What follows is a set of 9 crystals that contain antimony, with the elastic constant C13 and density of each worked out by calculation with PET-MAD-S 1.6 in UPET 0.3.1.

| crystal | C13 (GPa) | density (g/cm³) |
|---|---|---|
| AlInB2Sb4 (P-4m2) | 47.74 | 5.51 |
| Ga3SbAsN (P3m1) | 45.32 | 5.64 |
| Al5SbAsP3 (R3m) | 36.12 | 3.12 |
| Al7Sb2As4P (R3m) | 32.72 | 3.72 |
| Ga3In2AuSb6 (P3m1) | 31.73 | 6.13 |
| InBSbAs (P3m1) | 31.69 | 5.83 |
| Al2Ga3SbAs4 (R3m) | 29.70 | 4.71 |
| Al5In3Sb8 (P3m1) | 24.91 | 4.79 |
| GaIn5Sb6 (P3m1) | 23.48 | 5.60 |

The elastic constant C13 and the density show no clear relation to each other here. If the table is split in two, the 5 crystals that contain aluminium average 4.37 g/cm³ in density, while the remaining ones average 5.80 g/cm³. For density, Ga3In2AuSb6 sits at the upper end of the table with 6.13 g/cm³ and Al5SbAsP3 at the lower end with 3.12 g/cm³. Calculations of this kind cannot tell us whether all of these crystals can actually be made, and some of them exist only on paper.